## Table of formation energy and volume per atom for crystals of space group C2/m that contain ruthenium

The values of formation energy and volume per atom in this table are calculated, not measured. They come from MACE-MPA-0 runs in MACE for 7 crystals of space group C2/m that contain ruthenium. The mean atomic mass is not a calculated result. It follows from the formula. These results do not settle whether each crystal can be made. Some are purely theoretical.

| crystal | mean atomic mass (u) | formation energy (eV/atom) | volume per atom (Å³) |
|---|---|---|---|
| NiPtRu2 | 114.0 | 0.10 | 13.681 |
| LaYRu4Sb4 | 111.9 | −0.48 | 21.391 |
| LaYRu4As4 | 93.2 | −0.74 | 18.333 |
| LaYRu4P4 | 75.6 | −1.04 | 16.471 |
| Co2Ru | 73.0 | 0.17 | 12.093 |
| CoNiRuGe6 | 72.7 | −0.15 | 16.084 |
| CoRuSi4 | 45.4 | −0.42 | 13.863 |

The volume per atom ranges from 12.093 Å³ for Co2Ru to 21.391 Å³ for LaYRu4Sb4. The volume per atom tends to fall as the formation energy rises. Some crystals do not follow this. LaYRu4Sb4 has a higher formation energy than LaYRu4P4, at −0.48 eV/atom against −1.04 eV/atom. Yet its volume per atom is larger, at 21.391 Å³ against 16.471 Å³.